For this table we took 12 films that contain platinum and ran r2SCAN calculations in the unnamed plane-wave code to get their maximum atomic spin moment and density of states near the Fermi level. The geometries came from an earlier relaxation with PBEsol.

\begin{tabular}{lrrrr}
\hline
crystal & crystal structure & film & max. spin moment of an atom (μB) & DOS within 0.2 eV of the Fermi level (states/eV per atom) \\
\hline
Ni2Pt(001) & – & 12 Å, Ni at the surface & 1.07 & 1.17 \\
CoPtRh2(001) & – & 8 Å, Pt at the surface & 2.25 & 1.01 \\
Zn4CoNiPt2(110) & – & 9 Å, Co at the surface & 1.82 & 0.32 \\
Co2Ni2Pt(11-20) & R3m & 5.1 Å & 2.12 & 0.85 \\
Ni4Pt3Ru2(001) & – & 12 Å, Ru at the surface & 1.33 & 1.11 \\
NiPt3(001) & C2/c & 4.4 Å & 1.24 & 0.90 \\
Fe2Co3NiPt(100) & – & 10 Å, Pt at the surface & 3.07 & 0.78 \\
Mn2PtRuP2(100) & Pmn2\_1 & 7.3 Å & 3.56 & 0.56 \\
MnPtSb2(11-20) & – & 8 Å, Pt at the surface & 3.34 & 0.48 \\
Fe3Pt(111) & Cu3Au type & 4.2 Å & 3.19 & 0.79 \\
Ni6Pt(11-20) & R-3m & 3.8 Å & 0.97 & 1.19 \\
CoNiPtRu(110) & P4mm & 7.4 Å & 2.07 & 1.14 \\
\hline
\end{tabular}

For density of states near the Fermi level, the range ran from 0.32 states/eV per atom for Zn4CoNiPt2(110) up to 1.19 states/eV per atom for Ni6Pt(11-20). As a tendency rather than a strict rule, the crystals with the higher densities of states near the Fermi level had the smaller maximum atomic spin moments. An exception we marked was Fe3Pt(111). Its density of states near the Fermi level of 0.79 states/eV per atom was higher than the 0.32 states/eV per atom of Zn4CoNiPt2(110), but its maximum atomic spin moment of 3.19 μB came out larger than the 1.82 μB of Zn4CoNiPt2(110).